We calculated the density of states near the Fermi level and work function of 11 films that contain titanium at the PBE level with SIESTA. The values are listed in the table below. The crystal structures had previously been relaxed with PBEsol.

| crystal | crystal structure | film | DOS within 0.2 eV of the Fermi level (states/eV per atom) | work function (eV) |
|---|---|---|---|---|
| TiW(001) | P2_1/m | 15.4 Å | 1.319 | 2.73 |
| HfTi2V2N5(001) | Immm | 15.0 Å | 0.592 | 2.76 |
| Ti3O5(001) | Cmcm | 9.9 Å | 0.465 | 3.00 |
| HfTiSi2(010) | P2_1/m | 3.7 Å | 0.715 | 3.87 |
| Ti2Sn(11-20) | P6_3/mmc | 7.0 Å | 1.285 | 3.96 |
| TiNbRu2(110) | P4/mmm | 4.3 Å | 0.816 | 3.97 |
| TiZnPd2(110) | P4/mmm | 6.8 Å | 0.876 | 4.10 |
| Ti2S2O(11-20) | P-6m2 | 5.0 Å | 0.368 | 4.22 |
| Ti2NiPtSi2(010) | P2_1/m | 3.7 Å | 0.753 | 4.31 |
| TiMoSi2(010) | P2_1/m | 8.0 Å | 0.804 | 4.33 |
| TiIrSi2(100) | Pmn2_1 | 3.9 Å | 0.935 | 4.53 |

Across the table, the density of states near the Fermi level is highest for TiW(001) (1.319 states/eV per atom) and lowest for Ti2S2O(11-20) (0.368 states/eV per atom). The data do not reveal any clear connection between the work function and the density of states near the Fermi level. TiW(001) (2.73 eV) and HfTi2V2N5(001) (2.76 eV) differ little in work function. Their densities of states near the Fermi level, 1.319 states/eV per atom and 0.592 states/eV per atom, are however clearly distinct.